Calculated band gap and lattice parameter b of crystals of space group Cm that contain antimony

The band gap and lattice parameter b of 10 crystals of space group Cm that contain antimony appear in the table that follows. They come from calculations with PBE+D3, carried out in SIESTA.

<table>
<tr><th>crystal</th><th>band gap (eV)</th><th>b (Å)</th></tr>
<tr><td>GaIn2Sb3</td><td>0.0</td><td>4.55</td></tr>
<tr><td>AlGaIn2Sb4</td><td>0.0</td><td>4.53</td></tr>
<tr><td>AlGaInSb3</td><td>0.0</td><td>4.47</td></tr>
<tr><td>In5SbAs4</td><td>0.0</td><td>4.43</td></tr>
<tr><td>AlGa5Sb6</td><td>0.0</td><td>4.38</td></tr>
<tr><td>Bi2Sb2Te4SeS</td><td>0.2</td><td>4.30</td></tr>
<tr><td>BiSb3Te3Se3</td><td>0.2</td><td>4.27</td></tr>
<tr><td>Ga5SbAs4</td><td>0.0</td><td>4.13</td></tr>
<tr><td>Al5SbAs4</td><td>1.2</td><td>4.12</td></tr>
<tr><td>Al4SbAsP2</td><td>0.8</td><td>4.05</td></tr>
</table>

Crystals with a larger lattice parameter b tend, on the whole, to have a smaller band gap. Compare Bi2Sb2Te4SeS with Ga5SbAs4. The lattice parameter b of Bi2Sb2Te4SeS is larger (4.30 Å against 4.13 Å), while its band gap is larger (0.2 eV against 0.0 eV). If we group together the 4 crystals that contain indium, their lattice parameters b average 4.50 Å. The other crystals average 4.21 Å. The lattice parameter b hardly distinguishes Ga5SbAs4 (4.13 Å) from Al5SbAs4 (4.12 Å), yet their band gaps differ markedly, at 0.0 eV and 1.2 eV. Calculations of this kind do not show whether all of these crystals can be made, and some of them exist only on paper.